## Computed values for crystals of four elements: minimum optical phonon frequency and elastic constant C44

For 15 crystals of four elements, the minimum optical phonon frequency and elastic constant C44 were calculated with PET-MAD-S 1.6 using UPET, and the results are collected in the table. The mean atomic mass is listed for reference. It was not computed. It is fixed by the formula.

| crystal | min. optical phonon at Γ (cm⁻¹) | C44 (GPa) | mean atomic mass (u) |
|---|---|---|---|
| ZrTiCS (R3m) | 195 | 123.7 | 46 |
| AlCuAgPd (F-43m) | 133 | 81.5 | 76 |
| TiTa2NbC4 (R3m) | 85 | 202.2 | 69 |
| BaAlAgH6 (F-43m) | 83 | 21.3 | 31 |
| ZrHf2AsC (R3m) | 68 | 58.5 | 107 |
| SrZrZn6Ge3 (P-6) | 62 | 41.4 | 72 |
| ScZn2Se3F (P-6m2) | 54 | 8.2 | 62 |
| Al2CuAgS4 (I-4) | 53 | 33.1 | 44 |
| SrTiZn6Ge3 (P-6) | 46 | 36.8 | 68 |
| BeAg2SnS4 (I-4) | 40 | 23.9 | 59 |
| Al4In2As5N (P3m1) | 35 | 30.3 | 61 |
| Ga3In2BSb6 (P3m1) | 26 | 24.1 | 98 |
| ZnCdHgSe3 (P3m1) | 24 | 15.8 | 103 |
| Cd3HgTe3Se (R3m) | 19 | 10.4 | 125 |
| La2MgTlAg4 (P4/mmm) | -32 | 6.5 | 117 |

There is a trend here. As the minimum optical phonon frequency goes up, the elastic constant C44 tends to go up too. Expect some exceptions. Not every pair follows the trend. For BaAlAgH6 the minimum optical phonon frequency is 83 cm⁻¹ and the elastic constant C44 is 21.3 GPa. For SrTiZn6Ge3 they are 46 cm⁻¹ and 36.8 GPa. So BaAlAgH6 has the higher minimum optical phonon frequency, but its elastic constant C44 is lower. In this table, 3 crystals contain carbon. Their mean minimum optical phonon frequency is 116 cm⁻¹. The remaining crystals average 45 cm⁻¹. Look for negative numbers in the phonon frequencies. They are imaginary frequencies, written with a minus sign. When one appears, the structure is not stable as it stands.